### Calculated work function and density of states near the Fermi level for films with (100) faces

The table lists work function and density of states near the Fermi level for 14 films with (100) faces. All values were calculated with PBE in PySCF 2.15.1. Structures were relaxed with PBEsol before these calculations.

```
crystal          crystal structure                    film  work function (eV)  DOS within 0.2 eV of the Fermi level (states/eV per atom)
In3SbAs2(100)                    –  8 Å, As at the surface                 4.3                                                      0.498
TaMo(100)                     Cmmm                  11.2 Å                 3.9                                                      1.143
TaW(100)                      Cmmm                   9.6 Å                 4.0                                                      1.233
TaNbAsP(100)                  Imm2                   5.0 Å                 4.7                                                      0.713
WMoSi4(100)                   C2/m                  15.6 Å                 4.6                                                      0.291
Pt2Si(100)                  I4/mmm                   5.9 Å                 5.1                                                      0.379
Cs2SnPbTe4(100)                  –  7 Å, Cs at the surface                 1.4                                                      0.740
LaRu2Si2(100)               I4/mmm                   4.2 Å                 4.1                                                      0.809
WMo5(100)                     P2/m                   8.2 Å                 3.6                                                      0.743
InAu3(100)                    Pmmn                   4.7 Å                 4.6                                                      0.293
Re2SiGe(100)                  P2_1                   9.6 Å                 4.5                                                      0.672
LiZr(100)                   P4/nmm                   7.5 Å                 3.1                                                      0.938
Ag3Sb(100)                    Pmmn                   7.2 Å                 4.6                                                      0.351
Pt2SiGe(100)                Pmn2_1                   3.6 Å                 4.7                                                      0.504
```

There is a tendency here. Crystals with a larger work function usually have a lower density of states near the Fermi level. Compare TaW(100) with Cs2SnPbTe4(100). TaW(100) has the larger work function (4.0 eV against 1.4 eV), but its density of states near the Fermi level is higher (1.233 states/eV per atom against 0.740 states/eV per atom).